**Germanium-doped crystals that contain silicon: substitution energy and density of states near the Fermi level**

The substitution energy and density of states near the Fermi level given here for 12 germanium-doped crystals that contain silicon are computed values. They come from r2SCAN calculations carried out with the unnamed plane-wave code.

| crystal | crystal structure | defect | substitution energy (eV) | DOS within 0.4 eV of the Fermi level (states/eV per atom) |
|---|---|---|---|---|
| HfNi2Si2 | I4/mmm | Ge-doped, cell of 45 atoms | 0.748 | 0.5 |
| ZrPt3Si4 | Pm | Ge-doped, cell of 32 atoms | 0.145 | 0.4 |
| LaRhSi | P2_13 | Ge-doped, cell of 24 atoms | 0.245 | 0.4 |
| Sc2AlSi2 | P4/mbm | Ge-doped, cell of 30 atoms | 0.985 | 0.4 |
| Hf2Ni2Si3 | Cmcm | Ge-doped, cell of 28 atoms | 0.517 | 0.4 |
| TiNb2MoSi8 | C222 | Ge-doped, cell of 24 atoms | 0.466 | 0.3 |
| ZrHfTi2Si4 | P-1 | Ge-doped, cell of 32 atoms | 0.290 | 0.3 |
| Nb2Si3C5 | P3m1 | Ge-doped, cell of 40 atoms | 3.013 | 0.3 |
| YIr2Si2 | I4/mmm | Ge-doped, cell of 25 atoms | 0.828 | 0.3 |
| TiTaSi4 | F222 | Ge-doped, cell of 36 atoms | 0.435 | 0.3 |
| Ni3Pd2Pt3Si4 | Pm | Ge-doped, cell of 24 atoms | 0.788 | 0.2 |
| Si5C | I-4m2 | Ge-doped, cell of 54 atoms | 0.166 | 0.1 |

The substitution energy of Ge-doped Nb2Si3C5 is the highest in this set, at 3.013 eV. At the other end, Ge-doped ZrPt3Si4 has a substitution energy of 0.145 eV. The data give no sign of a systematic connection between density of states near the Fermi level and substitution energy.

Each defect is neutral. The energies are computed with the pure elements as the source and sink of exchanged atoms.